Computed elastic constant C13, elastic constant C11 and elastic constant C12 for crystals of space group P4/mmm

The table brings together 15 crystals of space group P4/mmm and their elastic constant C13, elastic constant C11 and elastic constant C12, every figure the result of a calculation with PBEsol, run in Quantum ESPRESSO.

```
crystal     C13 (GPa)  C11 (GPa)  C12 (GPa)
CsRbH2             -1         48      -2.02
Tl2BrCl            20         43      21.97
BaYSe2F            17        128      29.73
Mg3ZnSe4           38        128      39.33
CaYSbS             20        106      59.06
YScAs2             27        155      75.71
SrHfAl2O6         112        381     140.83
Zr2PC              57        331     144.38
Al4CoPtRu2        140        322     154.02
AlCuPt2           188        337     157.68
Ti2PtW            172        323     158.87
Al2RhIr           181        335     174.13
AgRu              153        318     197.69
CoRuSi2           166        391     205.64
TiRu6Mo           233        433     226.42
```

The elastic constant C13 spans the range from -1 GPa for CsRbH2 to 233 GPa for TiRu6Mo. As a loose trend, the elastic constant C12 is higher in those crystals whose elastic constant C13 is higher. The trend is not without exceptions. The elastic constant C13 of AlCuPt2 is higher than that of AgRu, 188 GPa compared with 153 GPa, but the elastic constant C12 of AlCuPt2 is lower: 157.68 GPa against 197.69 GPa. A further exception comes from Al2RhIr and CoRuSi2. The elastic constant C13 of Al2RhIr is higher, 181 GPa compared with 166 GPa, but its elastic constant C12 of 174.13 GPa is lower than the 205.64 GPa found for CoRuSi2.